VASP was used to calculate the band gap, electron affinity and mean nearest-neighbour distance of 10 films with (10-10) faces that contain sulfur with r2SCAN, and the results were entered in the table.

| crystal | crystal structure | film | band gap (eV) | electron affinity (eV) | mean nearest-neighbour distance (Å) |
|---|---|---|---|---|---|
| BeS(10-10) | wurtzite | 14.8 Å | 4.0 | 2.608 | 2.0665 |
| ZnS(10-10) | wurtzite | 13.1 Å | 2.8 | 3.422 | 2.2878 |
| MgZn3Cd2S6(10-10) | P31m | 5.9 Å | 3.0 | 3.463 | 2.3229 |
| MgS(10-10) | P6_3mc | 6.9 Å | 3.4 | 3.544 | 2.3789 |
| Zr2HfS6(10-10) | P-3m1 | 8.1 Å | 1.6 | 5.185 | 2.4432 |
| ZnPbSeS(10-10) | P6_3mc | 3.4 Å | 1.8 | 3.666 | 2.4453 |
| CdS(10-10) | wurtzite | 14.3 Å | 1.8 | 4.414 | 2.5033 |
| Cd2SeS(10-10) | P6_3mc | 11.0 Å | 1.2 | 4.594 | 2.5229 |
| MgPb3S4(10-10) | R-3m | 5.8 Å | 0.5 | 4.372 | 2.5854 |
| CdPbSeS(10-10) | P6_3mc | 7.1 Å | 2.0 | 3.550 | 2.6396 |

The crystals with the larger mean nearest-neighbour distance generally had the smaller band gap. Compared with Zr2HfS6(10-10), CdPbSeS(10-10) had a larger mean nearest-neighbour distance, 2.6396 Å against 2.4432 Å, but a larger band gap, 2.0 eV against 1.6 eV, contrary to the tendency. Another exception was found for MgS(10-10) and ZnS(10-10). Although MgS(10-10) had the larger mean nearest-neighbour distance, at 2.3789 Å compared with 2.2878 Å for ZnS(10-10), its band gap (3.4 eV) was larger than that of ZnS(10-10) (2.8 eV).